### The minimum direct gap, electron affinity and ionisation energy of films that contain zinc from calculation

Below are the minimum direct gap, electron affinity and ionisation energy of 8 films that contain zinc, obtained from PBE calculations in SIESTA. Geometries come from a separate, earlier relaxation with PBEsol.

| crystal | crystal structure | film | minimum direct gap (eV) | electron affinity (eV) | ionisation energy (eV) |
|---|---|---|---|---|---|
| YZnPO(11-20) | R-3m | 3.8 Å | 2.11 | 2.59 | 4.51 |
| Mg3ZnO4(110) | P4/mmm | 6.3 Å | 3.18 | 1.99 | 4.61 |
| ZnCdTe2(11-20) | R3m | 6.6 Å | 1.90 | 3.31 | 5.13 |
| Mg2Zn2CdS5(11-20) | R3m | 3.9 Å | 2.87 | 3.23 | 6.05 |
| MgZn2CdS4(11-20) | P3m1 | 5.9 Å | 2.95 | 3.26 | 6.21 |
| MgZn4O5(100) | I-4 | 3.6 Å | 1.64 | 4.68 | 6.22 |
| ZnS(11-20) | P6_3mc | 7.6 Å | 3.12 | 3.11 | 6.23 |
| ZnSnO3(001) | C2/m | 7.5 Å | 1.85 | 5.70 | 7.54 |

Mg3ZnO4(110) has the largest minimum direct gap in the table, at 3.18 eV, and MgZn4O5(100) the smallest, at 1.64 eV. Ordered by electron affinity, the crystals fall roughly into the reverse order of minimum direct gap.

One departure from this trend concerns MgZn2CdS4(11-20) and YZnPO(11-20). Although the electron affinity of MgZn2CdS4(11-20) is larger (3.26 eV versus 2.59 eV), its minimum direct gap is larger (2.95 eV versus 2.11 eV). ZnCdTe2(11-20) and MgZn2CdS4(11-20) are almost alike in electron affinity, at 3.31 eV and 3.26 eV, while their values of minimum direct gap, 1.90 eV and 2.95 eV, are well apart.